Below are formation energy, volume per atom, density of states near the Fermi level and density of 7 crystals of space group P4/mmm that contain oxygen, all computed with PBEsol in GPAW.

```
crystal    formation energy (eV/atom)  volume per atom (Å³)  DOS within 0.2 eV of the Fermi level (states/eV per atom)  density (g/cm³)
Sr2ZrMoO6                      -2.888                 13.17                                                        0.3            5.778
La2VZnO6                       -2.710                 11.72                                                        0.3            6.944
La2AlRuO6                      -2.709                 11.44                                                        0.4            7.285
Ba2NbFeO6                      -2.576                 13.13                                                        0.3            6.569
Ca2TaFeO6                      -2.575                 11.75                                                        0.3            5.836
Ba2NbPbO6                      -2.406                 15.15                                                        0.1            7.351
Ba2GePbO6                      -1.969                 13.95                                                        0.3            7.742
```

By and large, the crystals with the higher formation energy are also those with the higher density. Against this tendency, the formation energy of Ca2TaFeO6 exceeds that of La2VZnO6 (-2.575 eV/atom against -2.710 eV/atom), while its density is lower: 5.836 g/cm³ against 6.944 g/cm³. The formation energy is highest for Ba2GePbO6, at -1.969 eV/atom, and lowest for Sr2ZrMoO6, at -2.888 eV/atom. The 3 crystals that contain barium have a mean formation energy of -2.317 eV/atom. The others average -2.720 eV/atom.